The table below lists the band gaps of 9 crystals of space group R3m that contain arsenic, as calculated with PBEsol in FLEUR MaX-R8.1. It should be noted that the mean atomic mass is taken from the formula rather than from the calculations.

```
crystal	mean atomic mass (u)	band gap (eV)
GaBAs2	58	0.21
In2AsP	84	0.00
AlInBiAs	106	0.00
Ga2AsP	61	0.95
AlBAs2	47	0.35
NiAgAsCl	69	0.00
AlInAs2	73	0.50
Al2AsP	40	1.25
Sn6BiAs	125	0.00
```

Crystals with a higher mean atomic mass mostly have a smaller band gap. An exception is found in Ga2AsP and AlBAs2: Ga2AsP has the higher mean atomic mass of the two (61 u against 47 u), yet its band gap is larger than that of AlBAs2 (0.95 eV against 0.35 eV). The tendency is also not followed by AlInAs2 and GaBAs2. For AlInAs2, the mean atomic mass (73 u) is higher than for GaBAs2 (58 u), but the band gap (0.50 eV) is larger than for GaBAs2 (0.21 eV).